## Survey of density of states near the Fermi level, density and band gap in crystals that contain scandium

This table brings together the density of states near the Fermi level, density and band gap of 9 crystals that contain scandium. The numbers come from calculations with PBEsol in VASP 6.6.1. Unlike the other columns, the mean atomic mass is taken straight from the formula.

| crystal | structure | DOS within 0.2 eV of the Fermi level (states/eV per atom) | density (g/cm³) | mean atomic mass (u) | band gap (eV) |
|---|---|---|---|---|---|
| Sc2Si | P-62m | 1.33 | 3.331 | 39.33 | 0.0 |
| Sc2GeTe4 | R-3m | 0.95 | 5.532 | 96.13 | 0.0 |
| ScTi6W | P-6m2 | 1.31 | 6.298 | 64.50 | 0.0 |
| ScHgF4 | R-3m | 0.16 | 6.384 | 53.59 | 0.0 |
| Sc2GaAuGe2 | Pmm2 | 0.46 | 7.909 | 83.64 | 0.0 |
| Sc2HfNbAg4 | Pmm2 | 0.98 | 8.998 | 99.10 | 0.0 |
| ScTaC2 | Pmmn | 0.14 | 9.058 | 62.48 | 0.0 |
| ScTa | P4/mmm | 1.18 | 9.637 | 112.95 | 0.0 |
| ScIrAs | P-62m | 0.58 | 10.681 | 104.03 | 0.0 |

ScIrAs stands out with the highest density in the table (10.681 g/cm³), and Sc2Si has the lowest density (3.331 g/cm³). Sorting the table by density shows that the mean atomic mass mostly increases along with it, in the sense that a higher density tends to go with a higher mean atomic mass. An exception to this trend shows up with ScTaC2 and Sc2GeTe4. Although ScTaC2 has the higher density of the two (9.058 g/cm³ against 5.532 g/cm³), its mean atomic mass is lower, at 62.48 u against 96.13 u. Sc2GeTe4 is the less dense of the two even though its atoms are heavier. The reason is that they take up more room, with a volume per atom of 28.86 Å³ against 11.45 Å³ for ScTaC2.